The table below lists the defect formation energy and maximum gap near the Fermi level of 9 oxygen interstitials. I calculated all values with PBE in Quantum ESPRESSO 7.5.

| crystal | crystal structure | defect | defect formation energy (eV) | max. gap near the Fermi level (eV) |
|---|---|---|---|---|
| PbSe | rock salt | O interstitial, cell of 33 atoms | -0.2 | 0.40 |
| In2CdSe4 | P-42m | O interstitial, cell of 29 atoms | -0.2 | 0.85 |
| Cs4I3Br | Im-3m | O interstitial, cell of 33 atoms | 0.4 | 2.67 |
| Al2GaInN4 | Pm | O interstitial, cell of 33 atoms | 0.4 | 1.68 |
| ScInO3 | P6_3/mmc | O interstitial, cell of 31 atoms | 1.4 | 2.10 |
| SiGe5N8 | F-43m | O interstitial, cell of 29 atoms | 1.4 | 1.02 |
| AlN | wurtzite | O interstitial, cell of 37 atoms | 1.5 | 3.77 |
| Si3GeO8 | Cmmm | O interstitial, cell of 25 atoms | 4.5 | 3.53 |
| BeO | wurtzite | O interstitial, +2.4% biaxial strain in the (0001) plane, cell of 37 atoms | 8.8 | 5.76 |

The largest maximum gap near the Fermi level in the table belongs to the O interstitial in BeO (5.76 eV), the smallest to the O interstitial in PbSe (0.40 eV). I see a tendency for maximum gap near the Fermi level and defect formation energy to go up together, with some exceptions. Not every pair fits. The defect formation energy of the O interstitial in Cs4I3Br is lower than that of the O interstitial in SiGe5N8 (0.4 eV against 1.4 eV), although the maximum gap near the Fermi level of the O interstitial in Cs4I3Br is larger (2.67 eV against 1.02 eV). All defects here are neutral. Their energies refer to atoms exchanged with the pure elements.